Let me start with what is in the table: 15 crystals that contain germanium and their density of states near the Fermi level and density, each value from a VASP 6.6.1 calculation with LDA.

\begin{tabular}{lrrr}
\hline
crystal & structure & DOS within 0.2 eV of the Fermi level (states/eV per atom) & density (g/cm³) \\
\hline
CaBe2Ge2 & P4/nmm & 0.159 & 4.50 \\
Si4Ge2SnC3 & R3m & 0.128 & 4.57 \\
HgGeH6 & Fm-3m & 0.124 & 4.97 \\
SiGe6Sn & Cm & 0.046 & 5.13 \\
Ge3Sn & R3m & 0.068 & 5.50 \\
MgGeSn2N4 & I-4 & 0.127 & 5.79 \\
ScZnGe & P-62m & 0.790 & 6.16 \\
Ti3NbGe2 & I4mm & 0.733 & 6.80 \\
ZrTiGe2 & Amm2 & 0.418 & 7.01 \\
ScAgGe & P-62m & 0.190 & 7.21 \\
CoGe2 & Cmmm & 0.664 & 8.13 \\
Co2SiGe & P4/mmm & 0.961 & 8.31 \\
Ti2TaPd3Ge3 & Amm2 & 0.494 & 10.01 \\
PtGe2 & Pnnm & 0.349 & 10.91 \\
Ru6GeAs & R-3m & 1.124 & 11.50 \\
\hline
\end{tabular}

Nothing in the table has a density of states near the Fermi level above that of Ru6GeAs, 1.124 states/eV per atom, or below that of SiGe6Sn, 0.046 states/eV per atom. As a rough rule in this table, a higher density of states near the Fermi level goes along with a higher density, with some exceptions. One exception is ScZnGe against PtGe2: ScZnGe has the higher density of states near the Fermi level (0.790 states/eV per atom against 0.349 states/eV per atom), yet its density is lower, 6.16 g/cm³ against 10.91 g/cm³. Here's one grouping: 4 crystals that contain tin, with a mean density of states near the Fermi level of 0.092 states/eV per atom, and the others, with a mean of 0.546 states/eV per atom.